I ran PBEsol calculations in the unnamed plane-wave code for 11 films that contain zinc, and the table collects the resulting surface energy, ionisation energy and electron affinity.

```
crystal           crystal structure    film  surface energy (J/m²)  ionisation energy (eV)  electron affinity (eV)
ZnGeO3(10-11)                   R-3  16.5 Å                   1.44                    7.08                    5.37
Zn3Hg2S5(11-20)                 R3m   5.9 Å                   0.36                    5.96                    4.26
ZnGa2S4(101)                  I-42m   4.6 Å                   0.61                    6.31                    4.20
ZnHgS2(10-10)                P6_3mc   3.4 Å                   0.24                    5.47                    4.12
ZnBeS2(11-20)                   R3m   5.4 Å                   0.59                    6.27                    4.02
ZnBeTe2(110)                  I-42d   8.3 Å                   0.41                    5.28                    3.38
MgZnHgTe3(11-20)               P3m1   4.5 Å                   0.23                    5.41                    3.35
MgZn4Te5(11-20)                 R3m   4.3 Å                   0.27                    5.43                    3.30
ZnCd2Te3(100)                  Imm2   4.5 Å                   0.24                    5.36                    3.28
TiZnO3(0001)                    R-3   4.6 Å                   0.67                    6.03                    3.21
CaZnBiF(100)                 P4/nmm   8.4 Å                   0.46                    2.73                    2.62
```

ZnGeO3(10-11) has the highest ionisation energy, at 7.08 eV, while CaZnBiF(100) has the lowest, at 2.73 eV. In most cases, a crystal whose electron affinity is larger also has an ionisation energy that is higher. ZnBeTe2(110) and TiZnO3(0001) are a case where the trend breaks. Although ZnBeTe2(110) has the larger electron affinity, at 3.38 eV versus 3.21 eV, its ionisation energy is lower, at 5.28 eV versus 6.03 eV.